**Calculated Fermi velocity, density of states near the Fermi level and density for crystals that contain hafnium**

For 12 crystals that contain hafnium, we calculated the Fermi velocity, density of states near the Fermi level and density with HSE06 in the unnamed plane-wave code, and the results are gathered in the table below.

| crystal | structure | mean Fermi velocity (×10⁵ m/s) | DOS within 0.2 eV of the Fermi level (states/eV per atom) | density (g/cm³) |
|---|---|---|---|---|
| ZrHfCN | R3m | 9.9 | 0.2 | 10.05 |
| HfTiCN | R3m | 8.3 | 0.2 | 9.64 |
| Hf2GaC | R-3m | 7.4 | 0.2 | 11.20 |
| Hf2N | CdI2 type | 4.1 | 0.5 | 13.21 |
| ZrHf2N | Cmmm | 5.1 | 0.3 | 10.83 |
| Hf2AlC | R-3m | 7.5 | 0.2 | 9.90 |
| LaHfN2 | R-3m | 8.5 | 0.2 | 10.08 |
| Hf2C | R-3m | 4.7 | 0.5 | 12.42 |
| HfCuN2 | P3m1 | 3.3 | 0.6 | 9.48 |
| HfTiN2 | R-3m | 7.8 | 0.3 | 10.07 |
| Hf2InC | R3m | 7.7 | 0.2 | 11.37 |
| HfN | rock salt | 12.4 | 0.3 | 13.84 |

We find no clear connection between the density and the density of states near the Fermi level in these crystals.